For 15 gallium vacancies I calculated the maximum atomic spin moment, maximum gap near the Fermi level, maximum shift of a host atom and outward shift of the neighbours with PBEsol, using the unnamed code. The results are in the table below.

\begin{tabular}{lrrrrrr}
\hline
crystal & crystal structure & defect & max. spin moment of an atom (μB) & max. gap near the Fermi level (eV) & max. shift of a host atom (Å) & mean outward shift of neighbours (Å) \\
\hline
AlGaO3 & Cm & Ga vacancy (6-fold site), cell of 29 atoms & 0.417 & 3.2 & 0.400 & 0.19 \\
AlGa3InP5 & R3m & Ga vacancy (site 1 of 3), cell of 39 atoms & 0.202 & 1.0 & 0.183 & -0.13 \\
InGaZnO4 & R3m & Ga vacancy, cell of 27 atoms & 0.379 & 1.4 & 0.429 & 0.17 \\
Ga2CdO4 & spinel & Ga vacancy, cell of 27 atoms & 0.373 & 1.4 & 0.279 & 0.24 \\
YGaO3 & R32 & Ga vacancy, cell of 39 atoms & 0.186 & 3.3 & 1.155 & 0.19 \\
Ga2Se2S & Imm2 & Ga vacancy, cell of 44 atoms & 0.261 & 0.9 & 1.451 & -0.28 \\
GaInN2 & P-4m2 & Ga vacancy, −0.5\% biaxial strain in the (001) plane, cell of 31 atoms & 0.417 & 0.2 & 0.321 & 0.32 \\
AlGa2InO6 & Cm & Ga vacancy (site 2 of 2), cell of 29 atoms & 0.546 & 2.0 & 0.335 & 0.17 \\
Ga2O3 & C2/m & Ga vacancy (6-fold site), cell of 29 atoms & 0.487 & 2.2 & 0.397 & 0.20 \\
GaAlN2 & Cm & Ga vacancy, −1\% biaxial strain in the (11-20) plane, cell of 31 atoms & 0.441 & 2.4 & 0.146 & 0.12 \\
GaN & zinc blende & Ga vacancy, cell of 31 atoms & 0.444 & 1.3 & 0.185 & 0.19 \\
Lu3GaO6 & R-3 & Ga vacancy (site 2 of 2), cell of 39 atoms & 0.232 & 3.7 & 0.183 & 0.17 \\
AlGa3O6 & Cm & Ga vacancy (site 1 of 3), cell of 29 atoms & 0.414 & 2.7 & 0.339 & 0.17 \\
GaBO3 & R-3c & Ga vacancy, cell of 39 atoms & 0.191 & 4.2 & 0.142 & 0.13 \\
AlGa2N3 & Imm2 & Ga vacancy, cell of 29 atoms & 0.445 & 1.8 & 0.188 & 0.18 \\
\hline
\end{tabular}

- The largest maximum gap near the Fermi level in the table belongs to the Ga vacancy in GaBO3 (4.2 eV), the smallest to the Ga vacancy in GaInN2 (0.2 eV).
- Knowing the maximum gap near the Fermi level of a crystal here tells you little about its maximum atomic spin moment.
- Mean maximum gap near the Fermi level: 2.7 eV for the 9 crystals that contain oxygen, 1.3 eV for all others.